Comparison of crystals that contain copper by calculated elastic constant C44, shear modulus, density and transverse speed of sound

The elastic constant C44, shear modulus, density and transverse speed of sound of 8 crystals that contain copper are listed in the table below. All values were calculated with SevenNet-0 in SevenNet.

```
crystal                C44 (GPa)  shear modulus (GPa)  density (g/cm³)  transverse speed of sound (km/s)
CoCu3 (Cu3Au type)            59                   45              8.8                              2.26
CoCu7 (P-6m2)                 13                   29              8.2                              1.87
TiAl8CoCu2 (P422)             13                   12              4.1                              1.73
La2VCuS6 (Fm-3m)              18                   20              4.9                              2.02
Mg2Cu3O5 (I-4m2)              30                   20              4.5                              2.09
TiAlCu (half-Heusler)         29                   32              4.7                              2.60
MgZnCu2O4 (P3m1)              20                   24              4.9                              2.22
Al2CuIr (P3m1)                41                   34              8.9                              1.96
```

The highest density in the table is found for Al2CuIr (8.9 g/cm³), and the lowest density for TiAl8CoCu2 (4.1 g/cm³). Crystals with a higher density tend to have a higher shear modulus as well. The tendency does not hold for La2VCuS6 and TiAlCu. With a density of 4.9 g/cm³, La2VCuS6 exceeds TiAlCu (4.7 g/cm³), but its shear modulus, 20 GPa, is lower than that of TiAlCu, 32 GPa.